**Table of density and mean nearest-neighbour distance for crystals of space group Pm-3m**

For 8 crystals of space group Pm-3m, the table reports the density and mean nearest-neighbour distance as calculated with r2SCAN+D3(BJ) in the unnamed code.

| crystal | density (g/cm³) | mean nearest-neighbour distance (Å) |
|---|---|---|
| TaNb3B4 | 8.67 | 2.292 |
| Sc4C3N | 3.88 | 2.307 |
| Sc4CN3 | 4.19 | 2.262 |
| Zr3TiO8 | 5.94 | 2.142 |
| Te | 6.67 | 3.167 |
| YRh3C | 9.63 | 2.238 |
| Zr3SnO8 | 6.61 | 2.192 |
| Zr3HfO8 | 7.40 | 2.191 |

The table reveals no clear link between the density and the mean nearest-neighbour distance. Compare Te and Zr3SnO8. Their densities almost agree, 6.67 g/cm³ against 6.61 g/cm³, but their mean nearest-neighbour distances differ clearly, 3.167 Å against 2.192 Å. YRh3C shows the highest density in the table, at 9.63 g/cm³, while Sc4C3N shows the lowest density, at 3.88 g/cm³.